Below are the density of states at the Fermi level, elastic constant C12 and shear modulus of 6 elemental crystals. All values were calculated with PBE using Quantum ESPRESSO 7.5.

```
crystal  structure  DOS at the Fermi level (states/eV per atom)  C12 (GPa)  shear modulus (GPa)
Sn             fcc                                         0.56       45.4                 5.83
Pb             fcc                                         0.53       36.0                10.29
Sb           Pm-3m                                         0.49       14.0                22.83
Mo             bcc                                         0.60      159.3               118.78
W              bcc                                         0.42      200.6               148.53
Rh             fcc                                         1.33      182.0               154.48
```

On the whole, the shear modulus follows the elastic constant C12 upward, although some crystals may not fit the trend. The trend does not hold for Sn compared with Sb. With 45.4 GPa against 14.0 GPa, Sn has the higher elastic constant C12, but its shear modulus of 5.83 GPa is lower than that of Sb, which is 22.83 GPa. None of the other crystals reaches the shear modulus of Rh, which is 154.48 GPa, and none goes below that of Sn, which is 5.83 GPa.